This table holds calculated mean nearest-neighbour distance, effective electron mass and density for 16 crystals of space group Cm. The calculations used LDA and were run in SIESTA. Mean atomic masses are taken from the formulas and are not calculated results.

| crystal | mean nearest-neighbour distance (Å) | mean atomic mass (u) | electron mass (mₑ) | density (g/cm³) |
|---|---|---|---|---|
| AlGa4Sb2P3 | 2.401 | 64 | 0.2 | 4.659 |
| YSc2InO6 | 2.056 | 39 | 0.6 | 5.115 |
| CdSn5O6 | 2.191 | 67 | 0.4 | 6.666 |
| AlB4N5 | 1.466 | 14 | 0.8 | 2.653 |
| NaLiSi2Ge2N6 | 1.813 | 26 | 0.4 | 4.012 |
| In2IBr | 3.086 | 109 | 0.2 | 5.753 |
| In4Si2GeSnO14 | 1.799 | 42 | 0.3 | 5.644 |
| Mg3HgO4 | 1.987 | 42 | 0.3 | 5.449 |
| In2SiSnO7 | 1.833 | 44 | 0.3 | 5.731 |
| Sc3AlB2N6 | 1.699 | 22 | 1.8 | 3.170 |
| Mg4TeSe2S | 2.531 | 52 | 0.2 | 3.245 |
| In3Se2S | 2.579 | 89 | 0.1 | 5.430 |
| GaInSeS | 2.442 | 74 | 0.2 | 5.482 |
| CdPbSe2 | 2.860 | 119 | 0.2 | 7.964 |
| Zr2Si2SO7 | 1.745 | 32 | 1.7 | 4.479 |
| Sc2InBiO6 | 2.095 | 51 | 1.3 | 6.916 |

The mean atomic mass and the mean nearest-neighbour distance tend to move together in this set: crystals with a higher mean atomic mass usually have a larger mean nearest-neighbour distance. Against this trend, CdSn5O6 has a mean nearest-neighbour distance of 2.191 Å, which is smaller than the 2.531 Å of Mg4TeSe2S, although its mean atomic mass of 67 u is higher than the 52 u of Mg4TeSe2S.